**Crystals of space group P4/mmm and their mean nearest-neighbour distance, density of states near the Fermi level, net spin moment per atom and degree of spin polarisation near the Fermi level**

This table gives calculated mean nearest-neighbour distance, density of states near the Fermi level, net spin moment per atom and degree of spin polarisation near the Fermi level for 6 crystals of space group P4/mmm. All values come from PBEsol calculations that we run in the unnamed code.

| crystal | mean nearest-neighbour distance (Å) | DOS within 0.2 eV of the Fermi level (states/eV per atom) | net moment per atom (μB) | degree of spin polarisation (%) |
|---|---|---|---|---|
| PrBi2BrO4 | 2.4193 | 1.05 | 0.2 | 97 |
| Fe6AgPt | 2.5967 | 1.04 | 2.0 | 60 |
| FeNi2Ge | 2.4964 | 0.74 | 0.6 | 63 |
| Co3BN3 | 1.6740 | 0.72 | 0.2 | 3 |
| Fe3Co | 2.4268 | 0.67 | 2.3 | 5 |
| FeHgPb2O4 | 2.1865 | 0.31 | 0.4 | 73 |

Fe6AgPt has the largest mean nearest-neighbour distance in the table (2.5967 Å), and Co3BN3 has the smallest mean nearest-neighbour distance (1.6740 Å). As a rule, the table shows a larger net spin moment per atom for crystals whose mean nearest-neighbour distance is larger. PrBi2BrO4 does not follow this trend. Its mean nearest-neighbour distance is larger than that of FeHgPb2O4 (2.4193 Å against 2.1865 Å), but its net spin moment per atom is smaller (0.2 μB against 0.4 μB).